Calculated formation energy, transverse speed of sound and Poisson's ratio for crystals that contain molybdenum

Here we look at 11 crystals that contain molybdenum. The table shows their formation energy, transverse speed of sound and Poisson's ratio. We calculated these values with PET-OMat-S, using UPET.

<table>
<tr><th>crystal</th><th>structure</th><th>formation energy (eV/atom)</th><th>transverse speed of sound (km/s)</th><th>Poisson's ratio</th></tr>
<tr><td>Pt2MoSnS8</td><td>C2/m</td><td>-0.36</td><td>2.071</td><td>0.268</td></tr>
<tr><td>TaCoRuMo</td><td>Pmmm</td><td>-0.05</td><td>2.390</td><td>0.365</td></tr>
<tr><td>Mn2MoSi</td><td>Heusler</td><td>-0.31</td><td>3.604</td><td>0.325</td></tr>
<tr><td>Ta2ReMoP4</td><td>P3m1</td><td>-0.66</td><td>3.370</td><td>0.261</td></tr>
<tr><td>HfMoSiC</td><td>R3m</td><td>-0.39</td><td>2.101</td><td>0.395</td></tr>
<tr><td>TaCo4Ni2Mo</td><td>Amm2</td><td>-0.17</td><td>3.152</td><td>0.293</td></tr>
<tr><td>WMo7N8</td><td>C2/m</td><td>-0.45</td><td>4.506</td><td>0.263</td></tr>
<tr><td>Nb2CrMoN2</td><td>P4mm</td><td>-0.70</td><td>4.036</td><td>0.287</td></tr>
<tr><td>Li5MoP2N</td><td>P4/mmm</td><td>-0.51</td><td>4.363</td><td>0.213</td></tr>
<tr><td>V2Mo8Si3Ge3</td><td>C2</td><td>-0.32</td><td>3.565</td><td>0.288</td></tr>
<tr><td>Cr2W3MoN6</td><td>R3</td><td>-0.40</td><td>4.270</td><td>0.239</td></tr>
</table>

The formation energy is highest for TaCoRuMo. Its value is -0.05 eV/atom. The formation energy is lowest for Nb2CrMoN2. Its value is -0.70 eV/atom. The formation energy and the Poisson's ratio tend to move together. Where the formation energy is higher, the Poisson's ratio is usually higher too. A few crystals may not follow this. The trend has exceptions, and Cr2W3MoN6 and Nb2CrMoN2 are one example. Cr2W3MoN6 has a higher formation energy than Nb2CrMoN2 (-0.40 eV/atom versus -0.70 eV/atom). Still, the Poisson's ratio of Cr2W3MoN6 is lower (0.239 versus 0.287). Now split the table into two groups. 4 crystals contain nitrogen. Their mean formation energy is -0.52 eV/atom. The remaining crystals have a mean formation energy of -0.32 eV/atom.